## Table of mean nearest-neighbour distance, band gap and density for crystals that contain indium

Calculations with r2SCAN in the unnamed plane-wave code yield the mean nearest-neighbour distance, band gap and density of the 10 crystals that contain indium in the table.

| crystal | mean nearest-neighbour distance (Å) | band gap (eV) | density (g/cm³) |
|---|---|---|---|
| Li2ScInO4 (I-4m2) | 2.13 | 3.66 | 4.684 |
| InPS4 (I-4) | 2.12 | 2.87 | 3.040 |
| GaInO3 (R3m) | 1.99 | 2.07 | 6.709 |
| Al5InP6 (P3m1) | 2.39 | 1.70 | 2.821 |
| CuInS2 (P6_3/mmc) | 2.25 | 1.28 | 4.420 |
| In2CuAgPd4 (Pm) | 2.75 | 0.00 | 10.751 |
| LiIn (CsCl type) | 2.92 | 0.00 | 5.259 |
| In4Ni (I4/mmm) | 2.89 | 0.00 | 7.978 |
| In3Pd2 (P-3m1) | 2.76 | 0.00 | 9.267 |
| AlInBiAs (Pm) | 2.61 | 0.00 | 5.879 |

On the whole, the mean nearest-neighbour distance falls as the band gap rises, though not in every case. An exception is Li2ScInO4: its band gap is larger than that of GaInO3 (3.66 eV against 2.07 eV), yet its mean nearest-neighbour distance is larger (2.13 Å against 1.99 Å). The mean nearest-neighbour distance of LiIn, 2.92 Å, is the largest in the table, and that of GaInO3, 1.99 Å, is the smallest.